### Aluminium interstitials in crystals that contain arsenic: maximum shift of a host atom and defect formation energy

This table contains 6 aluminium interstitials in crystals that contain arsenic. Their maximum shift of a host atom and defect formation energy were not taken from experiment but calculated with SevenNet-0 in SevenNet 0.13.0.

```
crystal	crystal structure	defect	max. shift of a host atom (Å)	defect formation energy (eV)
Al7GaAs8	C2/m	Al interstitial, cell of 33 atoms	0.604	1.107
Al3Ga2Sb4As	R3m	Al interstitial, cell of 31 atoms	2.660	1.164
AlIn4Sb3As2	R3m	Al interstitial, cell of 31 atoms	1.238	1.372
Al10Sb5As4P	P1	Al interstitial, cell of 41 atoms	0.140	1.471
Al3As2P	I-4m2	Al interstitial, cell of 31 atoms	0.085	1.810
Al3AsP2	C222	Al interstitial, cell of 25 atoms	0.276	1.969
```

Crystals with a higher defect formation energy tend to have a smaller maximum shift of a host atom. An exception to this tendency is the Al interstitial in Al3Ga2Sb4As: its defect formation energy is higher than that of the Al interstitial in Al7GaAs8 (1.164 eV against 1.107 eV), yet its maximum shift of a host atom is larger (2.660 Å against 0.604 Å). Of all entries, the Al interstitial in Al3AsP2 has the highest defect formation energy, at 1.969 eV, and the Al interstitial in Al7GaAs8 the lowest, at 1.107 eV. When the table is divided into the 3 crystals that contain phosphorus and the rest, mean values of the defect formation energy of 1.750 eV and 1.214 eV are found.

All defects are treated as neutral. Their energies refer to atoms exchanged with the pure elements.